For 11 nitrogen-doped crystals that contain germanium, the substitution energy and distance to the site's neighbours given below were calculated with SevenNet-l3i5 in SevenNet 0.13.0.

\begin{tabular}{lrrrr}
\hline
crystal & crystal structure & defect & substitution energy (eV) & mean distance to neighbours (Å) \\
\hline
GeC & rock salt & N-doped, cell of 32 atoms & -1.8 & 2.213 \\
Si7Ge & R-3m & N-doped, +0.8\% biaxial strain in the (0001) plane, cell of 32 atoms & 0.4 & 2.197 \\
Ge2SnC3 & Cc & N-doped, cell of 36 atoms & -1.2 & 2.091 \\
GeSn3O8 & Immm & N-doped, cell of 24 atoms & 4.6 & 2.055 \\
Ge7C & P-43m & N-doped, cell of 32 atoms & -0.9 & 2.031 \\
SiGe & P-6m2 & N-doped, +0.8\% biaxial strain in the (0001) plane, cell of 36 atoms & 0.7 & 2.002 \\
Si5GeC6 & P3m1 & N-doped, cell of 48 atoms & -0.7 & 1.957 \\
Si2GeSnC2 & P3m1 & N-doped, cell of 36 atoms & -1.1 & 1.900 \\
SrGePbO4 & P2\_12\_12\_1 & N-doped, cell of 28 atoms & 4.6 & 1.853 \\
HfGeO4 & I4\_1/a & N-doped, cell of 24 atoms & 4.8 & 1.849 \\
Si3GeO8 & Cmmm & N-doped, cell of 24 atoms & 4.8 & 1.788 \\
\hline
\end{tabular}

- The 4 crystals that contain oxygen have a mean substitution energy of 4.7 eV, the others one of -0.7 eV.
- Crystals with a higher substitution energy tend to have a smaller distance to the site's neighbours.
- One departure from this trend concerns N-doped GeSn3O8 and N-doped Si2GeSnC2. Although the substitution energy of N-doped GeSn3O8 is higher (4.6 eV versus -1.1 eV), its distance to the site's neighbours is larger (2.055 Å versus 1.900 Å).

The defects carry no charge, and their energies assume exchange of atoms with the pure elements.